Computed work function and density of states near the Fermi level for films with (100) faces

The work function and density of states near the Fermi level in this table came from PW91 calculations run in Quantum ESPRESSO, one for each of the 9 films with (100) faces. Before any of this, the crystal structures had been relaxed with PBEsol.

\begin{tabular}{lrrrr}
\hline
crystal & crystal structure & film & work function (eV) & DOS within 0.2 eV of the Fermi level (states/eV per atom) \\
\hline
TiCd(100) & P4/nmm & 10.0 Å & 3.6 & 0.989 \\
Ba3SrLa(100) & – & 11 Å, La at the surface & 2.6 & 1.730 \\
CsKNF(100) & – & 7 Å, K at the surface & 1.5 & 0.911 \\
InPd3(100) & – & 8 Å, In at the surface & 4.7 & 0.546 \\
In8Cu3Ag3Sn4(100) & – & 10 Å, Sn at the surface & 4.3 & 0.486 \\
PtSi(100) & Pnma & 11.2 Å & 5.0 & 0.279 \\
InTlPd6(100) & – & 8 Å, Tl at the surface & 4.6 & 0.594 \\
RuB2(100) & Pmmn & 4.3 Å & 4.9 & 0.445 \\
Ba4Sr(100) & – & 11 Å, Ba at the surface & 2.3 & 1.348 \\
\hline
\end{tabular}

On the whole, work function and density of states near the Fermi level pulled in opposite directions here. Where the work function was larger, the density of states near the Fermi level was mostly lower. An exception we marked was Ba3SrLa(100). Its work function of 2.6 eV was larger than the 1.5 eV of CsKNF(100), but its density of states near the Fermi level of 1.730 states/eV per atom came out higher than the 0.911 states/eV per atom of CsKNF(100).